**Point defects in crystals that contain ruthenium and their calculated change in volume per atom and distance to the site's neighbours**

The table below lists the change in volume per atom and distance to the site's neighbours of 7 point defects in crystals that contain ruthenium, all calculated with PBE in GPAW 26.7.0.

```
crystal     crystal structure                                           defect  change in volume (%)  mean distance to neighbours (Å)
SrNbRu2Si2               P4mm                                           25% Bi                  4.61                           2.8310
AlRu                   P4/mmm    25% Ga, +3% biaxial strain in the (001) plane                  0.20                           2.7996
AgIrRu2                  Pmmm                                           25% Pd                  0.99                           2.7858
NiRu2                   P-3m1                                           25% Co                 -3.43                           2.5824
RuSb2                    Pnnm  25% Fe, −2.4% biaxial strain in the (001) plane                 -0.82                           2.5774
RuO2                   rutile                                           25% Cl                 17.18                           2.3926
RuMoN2               P6_3/mmc                                         12.5% Sn                  3.48                           2.3840
```

At one end of the range stands RuO2 with 25% Cl, whose change in volume per atom of 17.18 % is the largest in the table, and at the other end NiRu2 with 25% Co, with -3.43 %. No evident connection between the change in volume per atom and the distance to the site's neighbours emerges from these data.